## Calculated minimum direct gaps of crystals of space group P3m1

The following table contains calculated minimum direct gaps for 15 crystals of space group P3m1. The calculations were done with optB88-vdW in CP2K. Before these calculations, I relaxed all structures with PBE. Unlike the other columns, the mean atomic mass was not calculated but obtained from the formula. These calculations do not show whether all of these crystals can be made. Some of them exist only on paper.

```
crystal     mean atomic mass (u)  minimum direct gap (eV)
CdPbTe2                    143.7                     0.62
MgCdTe2                     98.0                     0.90
Ge2SnTeSe2                  91.6                     0.49
Zn4Cd4SeS7                  63.4                     1.03
Al6Sb2As3P                  55.1                     0.41
AlGaIn2N4                   47.8                     0.53
Al3As2P                     43.6                     2.05
ZrSiC2                      35.8                     0.81
HfSi4C5                     35.1                     1.22
Al4InBN6                    26.5                     1.37
YAl4BN6                     24.3                     2.73
Al4GaBN6                    22.7                     3.50
AlGaB2N4                    21.8                     3.71
ScAl4BN6                    20.6                     3.07
B2PN                        16.7                     1.13
```

As a rule, though with some exceptions, I find a lower mean atomic mass for crystals whose minimum direct gap is larger. For YAl4BN6 and B2PN, the trend is reversed: YAl4BN6 has the larger minimum direct gap of the two (2.73 eV and 1.13 eV), but the mean atomic mass of YAl4BN6 (24.3 u) is higher than that of B2PN (16.7 u).